For 7 crystals that contain sulfur we calculated the volume per atom, formation energy and density with LDA in SIESTA, and the table collects the results. Unlike the other columns, the mean atomic mass is fixed by the formula alone. Whether all of these crystals can be made is not something these calculations show. Some exist only on paper.

| crystal | structure | volume per atom (Å³) | mean atomic mass (u) | formation energy (eV/atom) | density (g/cm³) |
|---|---|---|---|---|---|
| GeAs2Te2S2 | R3m | 22.483 | 77.4 | -0.0449 | 5.717 |
| Zn2Sn3S5 | I4/mmm | 20.694 | 64.7 | -0.5542 | 5.193 |
| Ga4In2Se3S3 | Cm | 23.715 | 70.1 | -0.6211 | 4.911 |
| Ta2Se3S | P3m1 | 19.645 | 105.1 | -0.9451 | 8.888 |
| Nb3SnS8 | R3m | 19.069 | 54.5 | -0.9895 | 4.745 |
| NbWSeS3 | P3m1 | 18.290 | 75.3 | -1.0797 | 6.838 |
| NaLi3S2 | Pn-3m | 17.015 | 18.0 | -1.3638 | 1.756 |

The density spans from 1.756 g/cm³ for NaLi3S2 up to 8.888 g/cm³ for Ta2Se3S. Roughly speaking, the crystals that have the higher density are also the ones with the higher mean atomic mass, though there are exceptions. Not every pair fits. For Zn2Sn3S5 the density is 5.193 g/cm³ and for Ga4In2Se3S3 it is 4.911 g/cm³, so Zn2Sn3S5 is ahead there. Its mean atomic mass, however, is lower: 64.7 u for Zn2Sn3S5, 70.1 u for Ga4In2Se3S3. Here Ga4In2Se3S3 has heavier atoms than Zn2Sn3S5 and is still less dense. The explanation is the volume: each atom of Ga4In2Se3S3 takes 23.715 Å³, each atom of Zn2Sn3S5 only 20.694 Å³. Density is mean atomic mass divided by volume per atom, so nothing else is needed. If we split the table, the 3 crystals that contain selenium average 6.879 g/cm³ in density, and the others average 4.353 g/cm³.